For 13 crystals of space group C2 that contain germanium we calculated the band gap, density and mean nearest-neighbour distance with PBE in GPAW 26.7.0, and the results are in the table below.

```
crystal       band gap (eV)  density (g/cm³)  mean nearest-neighbour distance (Å)
ScInGe2O7             2.744            4.771                                 1.84
TaNb3Ge2Se2           0.000            8.907                                 2.63
Ta2Mo8Si3Ge3          0.000            9.783                                 2.55
TiTaSi3Ge             0.000            7.162                                 2.58
MgGeSn2N4             0.868            5.371                                 2.04
TiVSi3Ge              0.000            5.057                                 2.53
ZrTa2Si4Ge2           0.000            8.288                                 2.65
TiTa2Si4Ge2           0.000            8.150                                 2.60
Zr3Si2GeN8            1.669            4.929                                 1.82
TiNbSi3Ge             0.000            5.521                                 2.58
TiMoSi2Ge2            0.000            6.445                                 2.57
Mg10GeBi              0.000            3.171                                 3.09
Zn2GeP2Br2            0.600            3.938                                 2.38
```

In terms of mean nearest-neighbour distance, Zr3Si2GeN8 sits at the low end with 1.82 Å and Mg10GeBi at the high end with 3.09 Å. On the whole, the band gap and the mean nearest-neighbour distance move in opposite directions: a larger band gap tends to come with a smaller mean nearest-neighbour distance. ScInGe2O7 and Zr3Si2GeN8 do not follow this. The band gap of ScInGe2O7 is larger (2.744 eV versus 1.669 eV), but its mean nearest-neighbour distance of 1.84 Å is larger than the 1.82 Å of Zr3Si2GeN8. The band gaps from PBE typically fall short of the measured ones. These results don't settle whether each crystal can be made. Some of them have only ever existed on paper.